**Worked example: estimated Vickers hardness and Poisson's ratio of crystals with the zinc-blende structure**

Here are 8 crystals with the zinc-blende structure together with their estimated Vickers hardness and Poisson's ratio. These values are calculated, not measured: the method is PBEsol, and the program is ABINIT 10.8.3. Note the difference in kind here: the mean atomic mass comes from the formula alone, not from the calculations.

| crystal | estimated Vickers hardness (GPa) | Poisson's ratio | mean atomic mass (u) |
|---|---|---|---|
| AlSb | 4 | 0.2714 | 74.4 |
| SnC | 13 | 0.2315 | 65.4 |
| SiSn | 6 | 0.2415 | 73.4 |
| GaSb | 5 | 0.2492 | 95.7 |
| InSb | 3 | 0.2950 | 118.3 |
| SiGe | 9 | 0.2130 | 50.4 |
| InAs | 4 | 0.2940 | 94.9 |
| GaP | 8 | 0.2421 | 50.3 |

The highest Poisson's ratio in the table belongs to InSb (0.2950). The lowest belongs to SiGe (0.2130). Now compare estimated Vickers hardness with Poisson's ratio. On the whole, the crystals with a higher estimated Vickers hardness are the ones whose Poisson's ratio is lower. Compare SnC and SiGe. SnC has the higher estimated Vickers hardness, 13 GPa against 9 GPa. But its Poisson's ratio, 0.2315, is higher than the 0.2130 of SiGe.